**Maximum atomic spin moment and gap between filled and empty levels of point defects in crystals that contain silicon**

We have now calculated the maximum atomic spin moment and gap between filled and empty levels for 9 point defects in crystals that contain silicon, using PBE in CP2K, and the results are collected in the table. All geometries come from an earlier relaxation with PBEsol.

```
crystal    crystal structure                                      defect  max. spin moment of an atom (μB)  gap between filled and empty levels (eV)
SiO2                  P3_221                                     11.1% B                             0.219                                     0.000
Si3N4                 P6_3/m   N vacancy (site 2 of 2), cell of 27 atoms                             0.268                                     0.000
Si2N2O                Cmc2_1                 N vacancy, cell of 29 atoms                             0.422                                     0.766
HfSiC2                   R3m                Si vacancy, cell of 27 atoms                             0.516                                     0.000
Si3Ge3N8                  R3                                     6.25% C                             0.718                                     1.067
Si2GeN4                   Cc  Si vacancy (site 2 of 2), cell of 27 atoms                             0.724                                     0.045
SiGe5N8                  I-4  Ge vacancy (site 2 of 2), cell of 27 atoms                             0.789                                     0.153
TiSi2O6                 C222                                     16.7% N                             0.904                                     0.229
LaNbSi2O8              I-4m2                  Fe-doped, cell of 48 atoms                             3.141                                     0.000
```

Knowing the maximum atomic spin moment of a crystal in this table tells us little about its gap between filled and empty levels. Averaged over the 5 crystals that contain nitrogen, the gap between filled and empty levels is 0.406 eV. The other crystals average 0.057 eV.